Surface energy, mean nearest-neighbour distance and density of states near the Fermi level of films with (100) faces

The surface energy, mean nearest-neighbour distance and density of states near the Fermi level given here for 9 films with (100) faces were obtained by calculation, using PBEsol as implemented in the unnamed plane-wave code.

| crystal | crystal structure | film | surface energy (J/m²) | mean nearest-neighbour distance (Å) | DOS within 0.2 eV of the Fermi level (states/eV per atom) |
|---|---|---|---|---|---|
| Sr2FeClO3(100) | P4/nmm | 5.8 Å | 0.897 | 2.211 | 0.20 |
| NiSi(100) | Pmmn | 8.8 Å | 1.811 | 2.295 | 0.39 |
| NiSi2(100) | I4/mcm | 11.0 Å | 1.426 | 2.335 | 0.31 |
| CoGe(100) | C2/m | 11.4 Å | 2.004 | 2.341 | 0.72 |
| PdSe2(100) | Pa-3 | 6.3 Å | 0.324 | 2.463 | 0.25 |
| MgMnGe(100) | P4/nmm | 9.6 Å | 1.543 | 2.530 | 0.70 |
| ScZnPd(100) | Cmcm | 8.5 Å | 1.608 | 2.633 | 0.74 |
| PdPt4(100) | C2/m | 8.0 Å | 2.184 | 2.665 | 1.71 |
| HfTi3(100) | Imm2 | 9.0 Å | 2.012 | 2.787 | 1.12 |

As a general tendency, the surface energy is higher where the density of states near the Fermi level is higher. Not every pair follows the trend. PdSe2(100), whose density of states near the Fermi level is higher than that of Sr2FeClO3(100) (0.25 states/eV per atom versus 0.20 states/eV per atom), has a surface energy of 0.324 J/m², which is lower than the 0.897 J/m² found for Sr2FeClO3(100).